The following table gathers 10 point defects in crystals that contain strontium, together with their distance to the site's neighbours and density of states near the Fermi level as calculated at the PBE level in Quantum ESPRESSO 7.5.

```
crystal,crystal structure,defect,mean distance to neighbours (Å),DOS within 0.4 eV of the Fermi level (states/eV per atom)
Sr5Ca3,I4/mmm,"La-doped, cell of 32 atoms",4.098,1.34
SrMg2,P6_3/mmc,25% Zr,3.630,0.94
SrPt2,cubic Laves,"La-doped, cell of 24 atoms",3.289,0.60
SrCd,CsCl type,3.7% Zr,3.145,0.76
SrCu2Sb2,P4/nmm,25% Au,2.869,0.28
Sr3Ti2NbO9,P4/mmm,"La-doped, cell of 30 atoms",2.781,0.22
SrFeO3,cubic perovskite,25% La,2.691,0.28
SrHg2Si2,Imm2,"25% Al, −1.2% biaxial strain in the (001) plane",2.629,0.31
SrCu2O3,Pmmn,16.7% N,1.828,0.37
Sr2TiRuO6,P4/mmm,8.33% N,1.777,0.16
```

The distance to the site's neighbours is largest for La-doped Sr5Ca3, at 4.098 Å, and smallest for Sr2TiRuO6 with 8.33% N, at 1.777 Å. Crystals with a higher density of states near the Fermi level tend to have a larger distance to the site's neighbours as well.

You can see an exception in SrCu2O3 with 16.7% N and La-doped Sr3Ti2NbO9: SrCu2O3 with 16.7% N has the higher density of states near the Fermi level of the two, 0.37 states/eV per atom compared with 0.22 states/eV per atom, and still its distance to the site's neighbours (1.828 Å) is smaller than that of La-doped Sr3Ti2NbO9 (2.781 Å). Grouping the crystals gives the following means for the distance to the site's neighbours: 2.269 Å for the 4 that contain oxygen, and 3.277 Å for the remainder.